# Comparing crystals that contain phosphorus by effective electron mass and band gap

Here the calculated effective electron mass and band gap are shown for 8 crystals that contain phosphorus. The values come from PBEsol+D3 calculations carried out in SIESTA 5.4.2. The mean atomic mass is taken from the formula of each crystal and does not come from the calculations.

| crystal | electron mass (mₑ) | mean atomic mass (u) | band gap (eV) |
|---|---|---|---|
| SiBPN4 (R3) | 1.502 | 18 | 3.96 |
| KAg2PS4 (I-42m) | 0.222 | 52 | 1.00 |
| AlIn4SbAsP3 (P1) | 0.055 | 78 | 0.69 |
| Ga6Sb2AsP3 (P1) | 0.056 | 69 | 0.54 |
| AlIn4SbAs2P2 (C2) | 0.040 | 82 | 0.48 |
| Al2In4SbAs3P2 (P1) | 0.066 | 77 | 0.40 |
| In3AsP2 (Imm2) | 0.029 | 80 | 0.36 |
| AlIn4SbAs3P (P1) | 0.026 | 86 | 0.31 |

In this table, a larger effective electron mass mostly goes along with a lower mean atomic mass. One exception is AlIn4SbAs2P2 compared with In3AsP2: its effective electron mass is larger, 0.040 mₑ against 0.029 mₑ, but its mean atomic mass of 82 u is higher than the 80 u of In3AsP2. The 5 crystals that contain indium have a mean effective electron mass of 0.043 mₑ, against 0.593 mₑ for the rest. The effective electron mass ranges from 0.026 mₑ for AlIn4SbAs3P to 1.502 mₑ for SiBPN4. Not every crystal considered here is necessarily one that can be made, and calculations like these do not settle the question. Some exist only on paper.